The band gap and volume per atom of 10 crystals of three elements were computed in VASP 6.6.1 at the GAM level and are listed here. The mean atomic mass comes from the chemical formula, not from the calculations.

\begin{tabular}{lrrrr}
\hline
crystal & structure & band gap (eV) & mean atomic mass (u) & volume per atom (Å³) \\
\hline
SrIrAs & P6\_3/mmc & 0.000 & 118.3 & 24.202 \\
TiPtSn & half-Heusler & 0.515 & 120.6 & 20.564 \\
TiPtSi & half-Heusler & 0.548 & 90.3 & 16.780 \\
TiPtGe & half-Heusler & 0.562 & 105.2 & 18.088 \\
AlFeO3 & R3c & 0.872 & 26.2 & 9.654 \\
Mg3PN & Pm-3m & 1.377 & 23.6 & 14.630 \\
SnPbO3 & I4/mcm & 1.462 & 74.8 & 14.273 \\
AlAgO2 & P6\_3/mmc & 1.502 & 41.7 & 11.709 \\
BaMg2O3 & Immm & 3.332 & 39.0 & 13.791 \\
HfSiO4 & I4\_1/amd & 5.251 & 45.1 & 10.922 \\
\hline
\end{tabular}

Crystals with a larger volume per atom mostly have a smaller band gap. BaMg2O3 and AlFeO3 run against this tendency: BaMg2O3 has the larger volume per atom (13.791 Å³ against 9.654 Å³), yet its band gap is larger, 3.332 eV against 0.872 eV. In the series TiPtSi 16.780 Å³, TiPtGe 18.088 Å³, TiPtSn 20.564 Å³, one element moves down a group, and the volume per atom rises at each step.